Comparing films that contain silicon by minimum direct gap, electron affinity and ionisation energy

The table below lists the minimum direct gap, electron affinity and ionisation energy of 7 films that contain silicon, all calculated with PBE+D3 in SIESTA. The structures themselves were not relaxed in these calculations. That step had been done earlier with PBE.

```
crystal,crystal structure,film,minimum direct gap (eV),electron affinity (eV),ionisation energy (eV)
Mg2SiSnN4(100),I-4,4.7 Å,0.9,3.5,4.260
Si3N4(0001),P6_3/m,7.3 Å,1.8,3.9,5.671
In2Si2O7(110),C2/m,5.2 Å,1.9,5.3,7.076
Si2SeO3(001),–,"7 Å, Se at the surface",2.5,3.8,6.266
Si2SO3(001),–,"7 Å, S at the surface",3.0,3.9,6.830
SiO2(110),rutile,15.0 Å,3.7,4.2,7.915
SiGeO4(110),C222_1,10.1 Å,3.9,4.5,8.280
```

Crystals with a larger electron affinity tend to have a higher ionisation energy as well, though not in every case. Not every crystal fits. Si3N4(0001) has an electron affinity of 3.9 eV and Si2SeO3(001) one of 3.8 eV, so the electron affinity of Si3N4(0001) is larger. Yet the ionisation energy of Si3N4(0001) is lower: 5.671 eV against 6.266 eV. Of all the crystals here, In2Si2O7(110) has the largest electron affinity (5.3 eV) and Mg2SiSnN4(100) the smallest (3.5 eV).